Table of mean nearest-neighbour distance, minimum direct gap and surface energy for films with (110) faces

The table lists the mean nearest-neighbour distance, minimum direct gap and surface energy of 8 films with (110) faces, calculated with PBEsol in the unnamed plane-wave code.

```
crystal	crystal structure	film	mean nearest-neighbour distance (Å)	minimum direct gap (eV)	surface energy (J/m²)
SrCl2(110)	fluorite	12.2 Å	2.9264	4.61	0.308
Cd2SeS(110)	P4/mmm	5.5 Å	2.6495	1.58	0.275
Sr2ZnAsP(110)	Cmc2_1	16.3 Å	2.6338	0.73	0.954
GaCuSe2(110)	I-42d	5.9 Å	2.3574	0.88	0.399
GaP(110)	zinc blende	21.1 Å	2.3438	1.58	0.893
GaAlP2(110)	I-42d	5.8 Å	2.3380	0.43	1.002
BeSnP2(110)	I-42d	3.8 Å	2.1896	1.38	0.831
YTaO4(110)	C2/c	9.5 Å	1.9563	3.87	1.135
```

Crystals with a larger mean nearest-neighbour distance tend to have a lower surface energy, though not without exception. Not every pair follows the tendency. Sr2ZnAsP(110) has the larger mean nearest-neighbour distance (2.6338 Å, compared with 2.1896 Å for BeSnP2(110)), yet its surface energy is higher (0.954 J/m², compared with 0.831 J/m²).

Of the crystals in the table, SrCl2(110) has the largest mean nearest-neighbour distance (2.9264 Å) and YTaO4(110) has the smallest mean nearest-neighbour distance (1.9563 Å). GaCuSe2(110) and GaAlP2(110) almost share a mean nearest-neighbour distance (2.3574 Å, 2.3380 Å), while their surface energy values, 0.399 J/m² and 1.002 J/m², lie clearly apart.